# Maximum zone-centre phonon frequency without LO shift, Poisson's ratio and Debye temperature for a set of crystals that contain tin

The table covers 7 crystals that contain tin. Each row gives maximum zone-centre phonon frequency without LO shift, Poisson's ratio and Debye temperature as calculated with PET-OMat-S, using UPET 0.3.1.

\begin{tabular}{lrrr}
\hline
crystal & max. phonon at Γ, no LO shift (cm⁻¹) & Poisson's ratio & elastic Debye temperature (K) \\
\hline
Hg3SnTe2S2 (P4/mmm) & 149.8 & 0.354 & 154.70 \\
NbNi4Sn (F-43m) & 369.6 & 0.378 & 319.65 \\
Si10GeSn (Cm) & 490.8 & 0.221 & 493.26 \\
AgAuSn8 (C222) & 132.1 & 0.423 & 114.28 \\
Nb2CoCuSn2 (P3m1) & 225.5 & 0.315 & 319.25 \\
V2SnPbH2 (Pmm2) & 1140.6 & 0.298 & 286.50 \\
BaLi2SnSe4 (I-42m) & 286.4 & 0.292 & 199.70 \\
\hline
\end{tabular}

- Of all the crystals here, V2SnPbH2 comes out with the highest maximum zone-centre phonon frequency without LO shift (1140.6 cm⁻¹), while AgAuSn8 has the lowest (132.1 cm⁻¹).
- On the whole, the maximum zone-centre phonon frequency without LO shift rises with the Debye temperature: where the Debye temperature is higher, the maximum zone-centre phonon frequency without LO shift tends to be higher too.
- Against this tendency, NbNi4Sn has a higher Debye temperature than V2SnPbH2 (319.65 K against 286.50 K) and yet a lower maximum zone-centre phonon frequency without LO shift (369.6 cm⁻¹ against 1140.6 cm⁻¹).